Each row is one of 9 crystals of three elements. The columns give the Fermi velocity and net spin moment per atom. These were calculated in VASP 6.6.1 with LAK. The crystal structures were relaxed beforehand with a different method, r2SCAN.

| crystal | structure | mean Fermi velocity (×10⁵ m/s) | net moment per atom (μB) |
|---|---|---|---|
| MnPdO2 | R-3m | 3.26 | 1.0 |
| FeNiPt2 | P3m1 | 3.52 | 1.1 |
| AlCoCu | half-Heusler | 3.81 | 0.6 |
| CoNiPt2 | P3m1 | 4.03 | 0.9 |
| NiPt2Rh | P3m1 | 4.53 | 0.8 |
| ZrVN2 | P4/mmm | 4.59 | 0.6 |
| AlCoAg | half-Heusler | 4.63 | 0.6 |
| TiAlCu2 | P4/mmm | 6.05 | 0.2 |
| TiAlAg2 | P4/mmm | 6.18 | 0.3 |

Crystals with a larger net spin moment per atom mostly have a lower Fermi velocity. NiPt2Rh is an exception. Its net spin moment per atom is larger than that of AlCoCu (0.8 μB against 0.6 μB). But its Fermi velocity is higher: 4.53 ×10⁵ m/s against 3.81 ×10⁵ m/s. The mean net spin moment per atom is 0.4 μB for the crystals that contain aluminium. There are 4 of them. The mean for all other crystals is 0.9 μB.